Sheets that contain selenium: calculated ionisation energy, electron affinity and band gap

For 9 sheets that contain selenium, the table gives the ionisation energy, electron affinity and band gap. These values come from calculations with LDA, carried out in Quantum ESPRESSO. For the structures themselves we relied on a previous relaxation with PBE+D3(BJ).

```
crystal,form,ionisation energy (eV),electron affinity (eV),band gap (eV)
W2Se3S,2 layers,5.503,4.223,1.3
GaSe,single layer,6.080,4.224,1.9
In4Te2SeS,single layer,5.904,4.607,1.3
As2Se3,2 layers,5.375,4.715,0.7
Sb2Te2Se,3 layers,4.946,4.717,0.2
InSe,"turned 180°, Se over a hollow",5.824,5.021,0.8
Hf3TeSe5,single layer,5.427,5.153,0.3
HfSe2,2 layers,5.675,5.309,0.4
HfSeS,3 layers,5.873,5.351,0.5
```

There is a tendency here: where the band gap is larger, the ionisation energy is mostly higher as well. The tendency does not always hold. For W2Se3S the band gap is 1.3 eV, for HfSeS it is 0.5 eV. The ionisation energy of W2Se3S is 5.503 eV, which is lower than the 5.873 eV of HfSeS. No crystal in the table exceeds GaSe in ionisation energy, which reaches 6.080 eV there, and none falls below Sb2Te2Se, at 4.946 eV.